## A look at crystals of three elements through their densities of states near the Fermi level

None of the numbers in this table were measured. They are the densities of states near the Fermi level of 14 crystals of three elements, computed with PW91 in FLEUR MaX-R8.1. The atomic positions and cell shapes come from an earlier relaxation with PBE, a different method from the one used for the values themselves. The mean atomic mass in the table is not a result of the calculations. It follows directly from the chemical formula.

| crystal | DOS within 0.2 eV of the Fermi level (states/eV per atom) | mean atomic mass (u) |
|---|---|---|
| Li4InGe (P-6m2) | 0.325 | 35.9 |
| Ni2PtSi6 (P-3m1) | 0.299 | 53.4 |
| MnFeNi6 (P4/mmm) | 0.732 | 57.9 |
| TaVC2 (P4/mmm) | 0.512 | 64.0 |
| TiTa2Si6 (C222) | 0.244 | 64.3 |
| Al3NiW (I4mm) | 0.643 | 64.7 |
| Zr2TaC3 (P-3m1) | 0.256 | 66.6 |
| BaTaO3 (cubic perovskite) | 0.246 | 73.3 |
| Pd2SiGe (P2_1/m) | 0.281 | 78.4 |
| Al3Cu3Pt2 (P-6m2) | 0.447 | 82.7 |
| Cd3PbSe4 (Pm-3m) | 0.156 | 107.5 |
| Ge2Pb3C (P3m1) | 0.280 | 129.8 |
| GaTlTe2 (R-3m) | 0.261 | 132.3 |
| HgIr3N (Pm-3m) | 0.854 | 158.3 |

Knowing the mean atomic mass of a crystal here tells us little about its density of states near the Fermi level. The density of states near the Fermi level ranges from 0.156 states/eV per atom for Cd3PbSe4 up to 0.854 states/eV per atom for HgIr3N.